# Maximum atomic spin moment and gap between filled and empty levels for a set of point defects in crystals that contain silicon

For 7 point defects in crystals that contain silicon, maximum atomic spin moment and gap between filled and empty levels were computed with the unnamed code at the r2SCAN level and are collected below.

```
crystal    crystal structure                                               defect  max. spin moment of an atom (μB)  gap between filled and empty levels (eV)
Cu2SiS3                   Cc                           Fe-doped, cell of 36 atoms                             3.445                                     0.000
Si5GeN8                   Pm                            C-doped, cell of 42 atoms                             0.402                                     1.336
MgSiP2                 I-42d                           Ge-doped, cell of 40 atoms                             0.251                                     0.704
Si3GeO8                 Immm                           Bi-doped, cell of 48 atoms                             0.152                                     0.160
SiO2                   I-42d                           Ga-doped, cell of 48 atoms                             0.127                                     0.000
SiC                      R3m                                             3.12% Li                             0.432                                     0.044
SiGe4SnN8                I-4  N vacancy (next to 2 Ge and 1 Si), cell of 27 atoms                             0.110                                     0.296
```

The tabulated values show no consistent link between maximum atomic spin moment and gap between filled and empty levels.